Electron affinity, ionisation energy and band gap of films with (11-20) faces

We ran r2SCAN calculations in GPAW for 11 films with (11-20) faces. The table gives the resulting electron affinity, ionisation energy and band gap for each of them.

| crystal | crystal structure | film | electron affinity (eV) | ionisation energy (eV) | band gap (eV) |
|---|---|---|---|---|---|
| MgTe(11-20) | wurtzite | 13.8 Å | 2.9 | 6.2 | 3.31 |
| MgZnSeS(11-20) | R3m | 6.0 Å | 3.2 | 6.2 | 3.05 |
| LiCuS(11-20) | P6_3/mmc | 3.9 Å | 1.5 | 4.2 | 2.73 |
| SiGe(11-20) | wurtzite | 5.9 Å, H-capped | 2.8 | 5.2 | 2.47 |
| MgCdTe2(11-20) | R3m | 6.9 Å | 3.4 | 5.7 | 2.34 |
| CdSe(11-20) | wurtzite | 6.4 Å | 3.9 | 6.1 | 2.14 |
| Ga2AsP(11-20) | R3m | 8.0 Å | 4.0 | 5.4 | 1.44 |
| In2AsP(11-20) | R3m | 8.5 Å | 3.9 | 5.3 | 1.38 |
| AlIn2P2N(11-20) | P3m1 | 7.7 Å | 4.4 | 5.5 | 1.18 |
| Al3SbAs2(11-20) | P3m1 | 10.3 Å | 4.4 | 5.3 | 0.91 |
| In2SbAs(11-20) | R3m | 6.7 Å | 4.4 | 5.0 | 0.55 |

Of all crystals here, In2SbAs(11-20) comes out with the smallest band gap, 0.55 eV. At the other end is MgTe(11-20), with 3.31 eV. In most cases, the crystal with the larger band gap has the smaller electron affinity. This does not hold for MgTe(11-20) and LiCuS(11-20). The band gap of MgTe(11-20) is larger (3.31 eV against 2.73 eV), but its electron affinity of 2.9 eV is larger than the 1.5 eV of LiCuS(11-20). The mean band gap is 1.07 eV for the 4 crystals that contain arsenic and 2.46 eV for all others.